Computed minimum direct gap and elastic constant C12 for a set of crystals with the cubic perovskite structure

For 6 crystals with the cubic perovskite structure, the minimum direct gap and elastic constant C12 were calculated with SCAN, using VASP. The results are gathered in the table below.

<table>
<tr><th>crystal</th><th>minimum direct gap (eV)</th><th>C12 (GPa)</th></tr>
<tr><td>CsCaCl3</td><td>6.395</td><td>11.8</td></tr>
<tr><td>SrZrO3</td><td>4.203</td><td>78.4</td></tr>
<tr><td>MgTiO3</td><td>2.925</td><td>113.8</td></tr>
<tr><td>PbZrO3</td><td>2.738</td><td>93.6</td></tr>
<tr><td>CsPbCl3</td><td>2.303</td><td>8.8</td></tr>
<tr><td>ZrSnO3</td><td>2.082</td><td>92.7</td></tr>
</table>

The elastic constant C12 and the minimum direct gap seem to vary independently of each other in this table. Among the crystals in the table, MgTiO3 has the highest elastic constant C12 (113.8 GPa), and CsPbCl3 has the lowest elastic constant C12 (8.8 GPa). The 3 crystals that contain zirconium have a mean elastic constant C12 of 88.2 GPa, while the others average 44.8 GPa.